Maximum atomic spin moment and gap between filled and empty levels in a set of manganese-doped crystals that contain oxygen

Calculations with HSE06 in VASP provide the maximum atomic spin moment and gap between filled and empty levels of 12 manganese-doped crystals that contain oxygen, which are given in the table below. The crystal structures had been relaxed with r2SCAN before these calculations.

| crystal | crystal structure | defect | max. spin moment of an atom (μB) | gap between filled and empty levels (eV) |
|---|---|---|---|---|
| MgGeO3 | R-3 | Mn-doped, cell of 40 atoms | 4.6 | 3.9 |
| ScVO4 | I4_1/a | Mn-doped, cell of 24 atoms | 1.9 | 3.1 |
| Al2O3 | R-3c | Mn-doped, cell of 40 atoms | 3.7 | 2.9 |
| MgZnO2 | Cm | Mn-doped, cell of 36 atoms | 4.5 | 2.5 |
| SnO2 | P4_2/mnm | Mn-doped, cell of 24 atoms | 3.0 | 2.5 |
| PbTiO3 | P4mm | Mn-doped, cell of 40 atoms | 2.9 | 2.1 |
| MgZn3O4 | P3m1 | Mn-doped, cell of 32 atoms | 4.5 | 1.9 |
| Ta2O5 | C2/c | Mn-doped, cell of 28 atoms | 2.6 | 1.9 |
| ZnO | zinc blende | Mn-doped, cell of 54 atoms | 4.5 | 1.7 |
| Cu2O | Pn-3m | Mn-doped, cell of 48 atoms | 4.2 | 0.7 |
| BiFeO3 | R3c | Mn-doped, cell of 30 atoms | 4.1 | 0.0 |
| HfSiO4 | I4_1/amd | Mn-doped, cell of 36 atoms | 3.8 | 0.0 |

Mn-doped MgGeO3 shows the largest maximum atomic spin moment in the table (4.6 μB), while the smallest belongs to Mn-doped ScVO4 (1.9 μB). Sorting the crystals by maximum atomic spin moment gives no recognizable order in the gap between filled and empty levels. A mean maximum atomic spin moment of 4.5 μB is found for the 3 crystals that contain magnesium, compared with 3.4 μB for the rest.